## Results for crystals of four elements: minimum optical phonon frequency, longitudinal speed of sound and shear modulus

I calculated the minimum optical phonon frequency, longitudinal speed of sound and shear modulus of 15 crystals of four elements with SevenNet-l3i5, using SevenNet 0.13.0, and the values are collected below.

| crystal | min. optical phonon at Γ (cm⁻¹) | longitudinal speed of sound (km/s) | shear modulus (GPa) |
|---|---|---|---|
| Ga2InBiO6 (R3) | 104 | 5.39 | 52.57 |
| TaPb2BiS6 (C2/m) | -49 | 3.29 | 12.61 |
| Zr2HfVN4 (Pmm2) | 104 | 6.79 | 106.71 |
| Zr3Hf3AlPb (R-3) | 44 | 3.62 | 23.36 |
| ZrV3Si2Ge2 (Pm) | 110 | 6.14 | 54.86 |
| Zr10AlIn6Sn (P-31m) | 43 | 4.28 | 27.01 |
| CoNi2PtSi4 (Pm) | 95 | 5.44 | 50.22 |
| LaTaSi2O8 (I-4m2) | 94 | 6.61 | 61.39 |
| Al2In3Sb3As2 (Imm2) | 33 | 3.79 | 17.70 |
| KAlRu2O6 (Imm2) | 141 | 7.08 | 59.36 |
| Li2ZnSiS4 (Pmn2_1) | 71 | 5.24 | 18.57 |
| ZnCd5Se5S (Pm) | 31 | 3.60 | 15.19 |
| NbW3Si6Ge2 (C2/m) | 78 | 5.96 | 91.38 |
| BaSrZr2O6 (Pmm2) | 52 | 6.58 | 73.61 |
| Cu4AgAu3Sn4 (Amm2) | 24 | 3.23 | 17.02 |

The minimum optical phonon frequency ranges from -49 cm⁻¹ for TaPb2BiS6 to 141 cm⁻¹ for KAlRu2O6. In general, where the minimum optical phonon frequency is higher, the longitudinal speed of sound tends to be higher too. This does not hold for Ga2InBiO6 and BaSrZr2O6. With 104 cm⁻¹ against 52 cm⁻¹, Ga2InBiO6 has the higher minimum optical phonon frequency, yet its longitudinal speed of sound is lower: 5.39 km/s against 6.58 km/s. ZrV3Si2Ge2 likewise does not follow the tendency when compared with LaTaSi2O8. Its minimum optical phonon frequency is higher (110 cm⁻¹ versus 94 cm⁻¹), but its longitudinal speed of sound is lower (6.14 km/s versus 6.61 km/s). Taking the 3 crystals that contain sulfur separately, I get a mean minimum optical phonon frequency of 18 cm⁻¹. The other crystals average 77 cm⁻¹. The phonon frequencies below include negative values where the frequency is imaginary. For those structures, this form is not stable.